## Calculated volume per atom and density of crystals of four elements

I have now computed volume per atom and density for 8 crystals of four elements with r2SCAN, running the unnamed code, and the results are collected in the following table. The column of mean atomic mass is derived from the formula of each crystal rather than calculated.

```
crystal	structure	volume per atom (Å³)	density (g/cm³)	mean atomic mass (u)
ZnAu2SiS4	Pmn2_1	21.139	6.045	77
SrMg2InSn	I4mm	27.939	4.395	74
TaNbVC3	P3m1	10.466	9.541	60
Cs2PtH3F3	Fmm2	19.448	4.942	58
K2Na2I2O	I4/mmm	30.890	3.026	56
KGe2BiO6	I-42m	10.901	7.454	49
LuZr2AlO7	Imma	12.007	6.241	45
Si5Ge2SnC4	P3m1	14.386	4.352	38
```

The density ranges from 3.026 g/cm³ for K2Na2I2O to 9.541 g/cm³ for TaNbVC3. Broadly, a crystal with a higher density has a smaller volume per atom in these results.

The trend fails for ZnAu2SiS4 and Si5Ge2SnC4. ZnAu2SiS4 leads in density, 6.045 g/cm³ to 4.352 g/cm³, and yet its volume per atom of 21.139 Å³ is larger than the 14.386 Å³ of Si5Ge2SnC4. Although the atoms of ZnAu2SiS4 take up more room than those of Si5Ge2SnC4, ZnAu2SiS4 has the higher density. This is because its mean atomic mass is 77 u, against 38 u for Si5Ge2SnC4, and density is mean atomic mass over volume per atom. I compared SrMg2InSn and Si5Ge2SnC4, whose density is almost the same at 4.395 g/cm³ and 4.352 g/cm³. Their volume per atom, however, is clearly different, 27.939 Å³ for the first and 14.386 Å³ for the second.